Listed below are 7 crystals of space group P4/mmm, each with its Poisson's ratio, entropy at 298 K, longitudinal speed of sound and Young's modulus, all calculated with PBEsol as implemented in Quantum ESPRESSO.

| crystal | Poisson's ratio | entropy at 298 K (J/(K·mol of atoms)) | longitudinal speed of sound (km/s) | Young's modulus (GPa) |
|---|---|---|---|---|
| K2HCl | 0.25 | 35.5 | 4.3 | 26.2 |
| YScSb2 | 0.26 | 37.4 | 4.5 | 95.9 |
| ZrTiC2 | 0.21 | 15.0 | 9.0 | 421.9 |
| SrCa2SbN | 0.17 | 33.4 | 5.4 | 113.2 |
| MgCdO2 | 0.30 | 24.7 | 6.3 | 180.8 |
| CaPbSe2 | 0.26 | 43.1 | 3.9 | 75.7 |
| Mg4GePb | 0.22 | 34.3 | 4.5 | 76.5 |

The longitudinal speed of sound and the entropy at 298 K move in opposite directions in most cases, though not in every pair of crystals. One departure concerns YScSb2 and K2HCl. With a longitudinal speed of sound of 4.5 km/s, YScSb2 exceeds K2HCl (4.3 km/s), while its entropy at 298 K, at 37.4 J/(K·mol of atoms), is higher than that of K2HCl, at 35.5 J/(K·mol of atoms). The entropy at 298 K is highest for CaPbSe2, at 43.1 J/(K·mol of atoms), and lowest for ZrTiC2, at 15.0 J/(K·mol of atoms).